The maximum atomic spin moment and maximum gap near the Fermi level of point defects in crystals that contain oxygen

The table below gives the maximum atomic spin moment and maximum gap near the Fermi level of 11 point defects in crystals that contain oxygen, calculated with LDA in GPAW 26.7.0. Keep in mind that the structures were not relaxed with the same method: the relaxation was done with r2SCAN.

```
crystal	crystal structure	defect	max. spin moment of an atom (μB)	max. gap near the Fermi level (eV)
Tl2O	–	25% N, sheet	0.24	0.28
BeTeO4	I-4	Au-doped, cell of 30 atoms	0.45	1.55
SiO2	P3_221	16.7% Au	0.19	2.48
YAlO3	R32	16.7% N	0.25	2.82
HfO2	P2_1/c	12.5% N	0.24	2.88
ZrO2	P4_2/nmc	W-doped, cell of 24 atoms	1.33	2.94
NbPO5	P4/nmm	Sn-doped, cell of 28 atoms	0.37	3.05
AlGa3O6	R3	Zn-doped, cell of 40 atoms	0.11	3.21
MgTiO3	R-3	25% Nb	0.33	3.28
Al2O3	R-3	N-doped, cell of 40 atoms	0.26	4.33
BeO	P4_2/mnm	Be vacancy, cell of 31 atoms	0.26	6.86
```

In this table there is no clear relation between maximum atomic spin moment and maximum gap near the Fermi level. If we sort the table by maximum gap near the Fermi level, the Be vacancy in BeO comes out on top with 6.86 eV and Tl2O with 25% N at the bottom with 0.28 eV.